A table of band gap and electron affinity for films with (10-10) faces

Here we look at 11 films with (10-10) faces. For each one, the band gap and electron affinity were calculated with PBEsol, using GPAW 26.7.0. A separate method, r2SCAN, was used to relax the crystal structures before these calculations were run.

| crystal | crystal structure | film | band gap (eV) | electron affinity (eV) |
|---|---|---|---|---|
| KAlMo2O8(10-10) | P-3m1 | 9.7 Å | 0.48 | 5.9 |
| MgCd5SeS5(10-10) | P31m | 12.4 Å | 1.75 | 4.4 |
| BN(10-10) | wurtzite | 11.0 Å | 3.77 | 2.6 |
| KBiS2(10-10) | R-3m | 7.2 Å | 0.16 | 4.2 |
| CsCdBr3(10-10) | P6_3/mmc | 13.2 Å | 3.01 | 2.8 |
| Cd3TeSe2(10-10) | P6_3mc | 3.8 Å | 1.69 | 3.7 |
| ZnSe(10-10) | wurtzite | 10.4 Å | 1.70 | 4.0 |
| HgSe(10-10) | P3_121 | 9.8 Å | 1.24 | 4.6 |
| SiC(10-10) | wurtzite | 16.0 Å, H-capped | 2.48 | 2.3 |
| ZnO(10-10) | wurtzite | 11.4 Å | 0.86 | 5.0 |
| ZnHgS2(10-10) | P6_3mc | 3.4 Å | 1.41 | 4.1 |

The electron affinity ranges from 2.3 eV for SiC(10-10) up to 5.9 eV for KAlMo2O8(10-10). Broadly speaking, where the band gap is larger, the electron affinity is smaller. Not every pair follows this. The electron affinity of MgCd5SeS5(10-10) (4.4 eV) is larger than that of Cd3TeSe2(10-10) (3.7 eV), even though MgCd5SeS5(10-10) has a larger band gap, 1.75 eV against 1.69 eV. The same thing happens with HgSe(10-10) and KBiS2(10-10). Although HgSe(10-10) has a larger band gap than KBiS2(10-10) (1.24 eV versus 0.16 eV), its electron affinity is larger (4.6 eV versus 4.2 eV).